What follows is a table of 8 films with (100) faces, each given with its maximum atomic spin moment and work function. None of these figures was measured: they come from calculations with PBEsol, carried out in SIESTA 5.4.2. The atomic positions and cell shapes come from a prior relaxation at the PBE level.

| crystal | crystal structure | film | max. spin moment of an atom (μB) | work function (eV) |
|---|---|---|---|---|
| NiPt(100) | C2/m | 4.4 Å | 0.9 | 5.3 |
| Ni3Pt2(100) | C2/m | 3.7 Å | 0.9 | 5.1 |
| VO2(100) | C2/m | 17.2 Å | 1.4 | 4.6 |
| MnGaGe(100) | P4/nmm | 3.9 Å | 3.3 | 4.4 |
| Fe2Ni3(100) | C2/m | 7.2 Å | 2.9 | 4.2 |
| AlFe6AsN2(100) | I-42m | 7.8 Å | 2.2 | 4.0 |
| MnFe6(100) | C2/m | 13.3 Å | 2.9 | 3.9 |
| BaCoNiAs2(100) | I-4m2 | 6.1 Å | 0.0 | 3.2 |

The spread in maximum atomic spin moment is bounded by BaCoNiAs2(100), at 0.0 μB, and MnGaGe(100), at 3.3 μB. The maximum atomic spin moment does not appear to follow the work function in any recognisable way here.